Calculations with r2SCAN in VASP 6.6.1 gave the outward shift of the neighbours and gap between filled and empty levels of the 15 oxygen vacancies in crystals that contain oxygen listed here.

| crystal | crystal structure | defect | mean outward shift of neighbours (Å) | gap between filled and empty levels (eV) |
|---|---|---|---|---|
| Si2GeSnO8 | C2 | O vacancy (site 2 of 4), cell of 23 atoms | −0.29 | 3.87 |
| Na2Zn2O3 | P2_1/c | O vacancy (3-fold site), cell of 27 atoms | −0.29 | 2.04 |
| HfSiO4 | I4_1/amd | O vacancy, cell of 35 atoms | −0.22 | 3.51 |
| Zr2SiGeO8 | I-4 | O vacancy (next to 1 Si), cell of 23 atoms | −0.18 | 2.38 |
| Mg3ZnSiGeO8 | P3m1 | O vacancy (site 3 of 4), cell of 27 atoms | −0.14 | 2.93 |
| Al2O3 | C2/m | O vacancy (site 1 of 3), cell of 29 atoms | −0.07 | 4.16 |
| BeO | P4_2/mnm | O vacancy, cell of 31 atoms | −0.04 | 5.10 |
| AgReO4 | I4_1/a | O vacancy, cell of 23 atoms | −0.02 | 1.72 |
| Ta2O5 | Pbam | O vacancy (site 1 of 3), cell of 27 atoms | −0.01 | 0.52 |
| MgO | zinc blende | O vacancy, cell of 31 atoms | 0.01 | 2.66 |
| Mg2BiSb3O12 | Cmm2 | O vacancy (site 2 of 6), cell of 35 atoms | 0.03 | 0.49 |
| Ti3GeO8 | Cm | O vacancy (site 4 of 8), cell of 35 atoms | 0.06 | 1.69 |
| Li3ClO | Pm-3m | O vacancy, cell of 39 atoms | 0.07 | 2.16 |
| TiO2 | Pbcn | O vacancy, cell of 23 atoms | 0.08 | 0.37 |
| KNbO3 | R3m | O vacancy, cell of 34 atoms | 0.24 | 0.00 |

A mean outward shift of the neighbours of −0.21 Å was found for the 4 crystals that contain silicon, compared with 0.01 Å for the remainder. The crystals with the larger outward shift of the neighbours generally had the smaller gap between filled and empty levels. Compared with the O vacancy in Na2Zn2O3, the O vacancy in BeO had a larger outward shift of the neighbours, −0.04 Å against −0.29 Å, but a larger gap between filled and empty levels, 5.10 eV against 2.04 eV, contrary to the tendency. Another exception was found for the O vacancy in Li3ClO and the O vacancy in Ta2O5. Although the O vacancy in Li3ClO had the larger outward shift of the neighbours, at 0.07 Å compared with −0.01 Å for the O vacancy in Ta2O5, its gap between filled and empty levels (2.16 eV) was larger than that of the O vacancy in Ta2O5 (0.52 eV).